### Crystals that contain platinum and their calculated elastic constant C44, density and transverse speed of sound

Listed below are the elastic constant C44, density and transverse speed of sound of 12 crystals that contain platinum, as calculated in UPET with PET-OMAD-S.

| crystal | structure | C44 (GPa) | density (g/cm³) | transverse speed of sound (km/s) |
|---|---|---|---|---|
| PtRu2 | CdI2 type | 125 | 15.81 | 3.14 |
| NiPtRu2 | P-6m2 | 94 | 14.41 | 2.75 |
| PtWMo2 | P4/mmm | 179 | 15.62 | 2.66 |
| LiPt2 | cubic Laves | 104 | 13.32 | 2.47 |
| CaPt5 | P6/mmm | 85 | 15.79 | 2.32 |
| YPt3 | Cu3Au type | 93 | 16.73 | 2.16 |
| MgPtSb | half-Heusler | 39 | 9.17 | 1.95 |
| ScPt | CsCl type | 59 | 11.52 | 1.88 |
| PdPt | P4/mmm | 72 | 17.02 | 1.81 |
| Pd5Pt3 | R-3m | 42 | 15.82 | 1.81 |
| BaGa3Pt | I4mm | 32 | 8.42 | 1.78 |
| CdPt2 | cubic Laves | 68 | 16.22 | 1.70 |

Crystals with a higher elastic constant C44 tend to have a higher transverse speed of sound as well, although the relation is not strict. The tendency does not hold for CdPt2 and MgPtSb. The elastic constant C44 is 68 GPa for CdPt2 and 39 GPa for MgPtSb, but the transverse speed of sound of CdPt2, 1.70 km/s, is lower than the 1.95 km/s of MgPtSb.